## Lattice parameter a and maximum zone-centre phonon frequency without LO shift of crystals of space group P-4m2 that contain tin

Below are lattice parameter a and maximum zone-centre phonon frequency without LO shift for 13 crystals of space group P-4m2 that contain tin. They come from calculations with PBEsol, carried out in Quantum ESPRESSO.

| crystal | a (Å) | max. phonon at Γ, no LO shift (cm⁻¹) |
|---|---|---|
| GeSnPb2 | 4.615 | 172.6 |
| Ge2SnPb | 4.400 | 211.6 |
| ZrTiPd2Sn2 | 4.400 | 227.1 |
| SiGeSn2 | 4.289 | 327.8 |
| NaCuSnN2 | 3.689 | 422.3 |
| Si3Sn | 4.023 | 453.8 |
| Si7Sn | 3.929 | 486.5 |
| KLiSnN2 | 3.694 | 554.2 |
| SnPbC2 | 3.646 | 588.2 |
| HfSnC2 | 3.566 | 668.8 |
| Hf3SnO8 | 3.566 | 675.5 |
| HfSnO4 | 3.558 | 681.4 |
| SiSnC2 | 3.303 | 708.7 |

There is a tendency for the lattice parameter a to go down as the maximum zone-centre phonon frequency without LO shift goes up, with some exceptions. The tendency does not hold for Si7Sn and NaCuSnN2. Although Si7Sn has the higher maximum zone-centre phonon frequency without LO shift, 486.5 cm⁻¹ compared with 422.3 cm⁻¹, its lattice parameter a of 3.929 Å is larger than the 3.689 Å of NaCuSnN2. The maximum zone-centre phonon frequency without LO shift is highest for SiSnC2, with 708.7 cm⁻¹, and lowest for GeSnPb2, with 172.6 cm⁻¹.